**Calculated maximum shift of a host atom, defect formation energy and outward shift of the neighbours of point defects in crystals that contain carbon**

Each of the 7 point defects in crystals that contain carbon below appears with its maximum shift of a host atom, defect formation energy and outward shift of the neighbours, computed with PET-MAD-S 1.6 in UPET 0.3.1.

| crystal | crystal structure | defect | max. shift of a host atom (Å) | defect formation energy (eV) | mean outward shift of neighbours (Å) |
|---|---|---|---|---|---|
| TaSi3C4 | P3m1 | C-on-Si antisite (site 1 of 3), cell of 32 atoms | 0.2 | 4.6 | -0.18 |
| Si5C3 | P3m1 | C-on-Si antisite (site 5 of 5), cell of 32 atoms | 0.2 | 3.8 | -0.17 |
| TaC | P3m1 | C vacancy (site 1 of 5), cell of 29 atoms | 0.2 | 2.1 | -0.16 |
| V2AlC | P6_3/mmc | Al-on-V antisite, cell of 32 atoms | 0.0 | 1.6 | 0.03 |
| Si3GeC2 | C222 | C vacancy (site 2 of 3), cell of 23 atoms | 0.3 | 0.9 | -0.01 |
| Nb2PC | P6_3/mmc | P-on-C antisite, cell of 32 atoms | 0.2 | 0.7 | 0.18 |
| TaNbC2 | R-3m | Ta-on-Nb antisite, cell of 28 atoms | 0.0 | -0.1 | -0.03 |

Where the defect formation energy is higher, the outward shift of the neighbours is in most cases smaller. One case against the tendency: the Al-on-V antisite in V2AlC, with a higher defect formation energy than the Ta-on-Nb antisite in TaNbC2 (1.6 eV against -0.1 eV), has an outward shift of the neighbours of 0.03 Å, which is larger than the -0.03 Å of the Ta-on-Nb antisite in TaNbC2. The 3 crystals that contain tantalum have a mean outward shift of the neighbours of -0.12 Å, while the others average 0.01 Å.